Net spin moment per atom, lattice parameter a, band gap and density: crystals with the fluorite structure

Here are 7 crystals with the fluorite structure. The net spin moment per atom, lattice parameter a, band gap and density in each row come from PBE calculations run in VASP 6.6.1.

```
crystal,net moment per atom (μB),a (Å),band gap (eV),density (g/cm³)
CoCu2,0.58,5.53,0.000,7.29
VO2,0.33,4.75,0.000,5.13
TbO2,2.33,5.34,0.201,8.34
TiF2,0.67,5.19,0.436,4.07
TiCl2,0.67,6.26,0.989,3.22
TiSi2,0.11,5.94,0.000,3.29
TiBr2,0.67,6.67,0.877,4.65
```

TiF2 0.436 eV, TiCl2 0.989 eV, TiBr2 0.877 eV. Going down the group, the band gap does not move in one direction throughout. Crystals with a larger net spin moment per atom mostly have a larger band gap too. Compare TbO2 and TiCl2. The net spin moment per atom of TbO2 is larger, 2.33 μB against 0.67 μB, but its band gap is smaller: 0.201 eV against 0.989 eV. If we group by whether the crystals contain titanium, the 4 that do average 0.576 eV in band gap, and the others 0.067 eV. The band gaps here are from PBE, which usually underestimates them compared with measurement. PBE usually gives volumes slightly larger than measured, and so densities slightly too low.